The table below lists the density and effective hole mass of 10 crystals that contain zirconium. All values were calculated with PBEsol in ABINIT.

```
crystal                density (g/cm³)  hole mass (mₑ)
ZrPtGe (half-Heusler)             10.3            0.39
ZrTiGe2O6 (P4mm)                   4.9            0.64
ZrSiC2 (P3m1)                      4.5            1.15
Ba2ZrSnO6 (Fm-3m)                  6.7            1.16
Sr3ZrTi2O9 (P-3m1)                 5.3            1.18
ZrCoAs (half-Heusler)              7.8            1.19
ZrHfSi2O8 (I-4)                    6.5            1.47
ZrGeO4 (Cmmm)                      5.7            1.71
BaZrAl2O6 (P4/mmm)                 6.1            1.95
ZrTiO4 (I4_1md)                    4.9            2.13
```

The effective hole mass and the density show no clear relation in this table. The 7 crystals that contain oxygen have a mean effective hole mass of 1.46 mₑ. The others average 0.91 mₑ.